# Density, mean nearest-neighbour distance and minimum direct gap across a set of crystals of space group Pm

For 15 crystals of space group Pm, the density, mean nearest-neighbour distance and minimum direct gap were calculated with PBEsol using VASP 6.6.1, and the results are collected in the following table. Of the quantities in the table, the mean atomic mass is the one that follows from the formula rather than from a calculation. Some of these crystals exist only on paper, and calculations of this kind do not reveal whether they can be made.

```
crystal,density (g/cm³),mean nearest-neighbour distance (Å),minimum direct gap (eV),mean atomic mass (u)
Pb4SeS3,7.873,2.94,0.172,125
Cs4ZnHgCl8,3.743,2.67,3.114,77
Sc2Br3Cl3,3.040,2.56,2.376,54
MgHg3S4,6.333,2.50,0.224,94
Zn3CdSe4,5.440,2.46,0.917,78
GaIn2BP4,4.508,2.21,0.265,54
Sc2AlIn3N6,6.590,2.21,1.772,45
MgCd3O4,5.852,2.08,0.264,53
Nb2SnPb3O9,7.821,2.06,2.011,71
Mg2Sc2AlGaO8,3.917,1.94,3.676,26
Zr2SiGeO8,5.331,1.90,2.318,34
SiGe2SnO8,6.001,1.87,1.713,35
YGa2BN4,5.371,1.79,1.746,37
Si5PbN8,4.785,1.76,1.670,33
YBiH2O4,6.510,1.64,3.120,45
```

On the whole, the mean nearest-neighbour distance follows the mean atomic mass, with crystals of higher mean atomic mass mostly showing a larger mean nearest-neighbour distance. A counterexample is provided by YBiH2O4, whose mean atomic mass of 45 u is higher than the 26 u of Mg2Sc2AlGaO8, while its mean nearest-neighbour distance of 1.64 Å is smaller than that of Mg2Sc2AlGaO8, which is 1.94 Å. At 2.94 Å, the mean nearest-neighbour distance of Pb4SeS3 is largest among these crystals, and at 1.64 Å, that of YBiH2O4 is smallest.